Calculated formation energy and density of states near the Fermi level for crystals of four elements

For 20 crystals of four elements, the formation energy and density of states near the Fermi level were computed at the PBE level in SIESTA and are listed here. Unlike the other columns, the mean atomic mass followed directly from the formula. Some of these crystals exist only on paper, and calculations of this kind do not tell whether they can be made.

| crystal | mean atomic mass (u) | formation energy (eV/atom) | DOS within 0.2 eV of the Fermi level (states/eV per atom) |
|---|---|---|---|
| Fe3Mo3GeSn (Pm) | 80.8 | 0.1545 | 0.63 |
| FeCo2Ni4Pt (P4mm) | 75.4 | -0.0588 | 0.98 |
| InCu2Au2Sn (I4mm) | 125.8 | -0.0757 | 0.31 |
| Fe2Co4SiSb (R-3m) | 62.2 | -0.1004 | 0.60 |
| CoCuSiGe (Pm) | 55.8 | -0.1039 | 0.39 |
| Al2Ga2As3N (R3m) | 54.0 | -0.2599 | 0.08 |
| PdPtSbAs (P3m1) | 124.5 | -0.2746 | 0.55 |
| Pd2Ir2SiGe (P3m1) | 116.3 | -0.2951 | 0.53 |
| Li4Mg2SnPb (R-3m) | 50.3 | -0.3071 | 0.23 |
| PdPt2RuGe4 (Pm) | 111.0 | -0.3645 | 0.29 |
| Zr2TiNbSi4 (Pmmm) | 54.4 | -0.4907 | 0.52 |
| ZrHfRu3N5 (Imm2) | 64.3 | -0.5980 | 0.47 |
| Y2MgAu2Sn (P3m1) | 119.1 | -0.6626 | 0.89 |
| Ti4AlCdC2 (P-6m2) | 44.4 | -0.6871 | 0.53 |
| TiNbAl2Ru4 (R-3m) | 74.9 | -0.7150 | 0.56 |
| CaZrAu2Se4 (I-4m2) | 105.1 | -0.8050 | 0.31 |
| Y2MgGeS6 (P-6m2) | 46.7 | -1.3073 | 0.40 |
| NbPb2BiO6 (P4/mmm) | 81.2 | -1.5377 | 0.16 |
| ZrTaPb2O6 (P4/mmm) | 78.3 | -2.3799 | 0.33 |
| RbScTa2O6 (I-42m) | 58.8 | -2.6690 | 0.64 |

Sorting the crystals by density of states near the Fermi level did not bring the formation energy into any clear order.